Point defects in crystals that contain silicon: outward shift of the neighbours and maximum shift of a host atom

We calculated the outward shift of the neighbours and maximum shift of a host atom of 6 point defects in crystals that contain silicon with PW91. The calculations used VASP 6.6.1. The table gives the results.

```
crystal    crystal structure                                                    defect  mean outward shift of neighbours (Å)  max. shift of a host atom (Å)
SiSn7                   P3m1                              Si vacancy, cell of 31 atoms                                 -0.43                            1.6
Si2GeSnO8               Cmmm  O vacancy (next to 1 O, 2 Si and 1 Sn), cell of 23 atoms                                 -0.22                            0.8
Si4Ge3Sn                Pmm2      Ge vacancy (next to 2 Ge and 2 Sn), cell of 31 atoms                                 -0.45                            0.6
CoNi3Si8               Pm-3m                              Ni vacancy, cell of 23 atoms                                 -0.05                            0.3
SiGe                wurtzite                              Ge vacancy, cell of 35 atoms                                 -0.22                            0.2
CoSi                   P2_13                       Si-on-Co antisite, cell of 32 atoms                                  0.02                            0.1
```

In most cases, a larger outward shift of the neighbours goes with a smaller maximum shift of a host atom. The Si vacancy in SiSn7 and the Ge vacancy in Si4Ge3Sn go against this trend. The outward shift of the neighbours of the Si vacancy in SiSn7 is larger (-0.43 Å against -0.45 Å). Yet its maximum shift of a host atom is larger: 1.6 Å against 0.6 Å. The largest outward shift of the neighbours in the table belongs to the Si-on-Co antisite in CoSi (0.02 Å). The smallest outward shift of the neighbours belongs to the Ge vacancy in Si4Ge3Sn (-0.45 Å).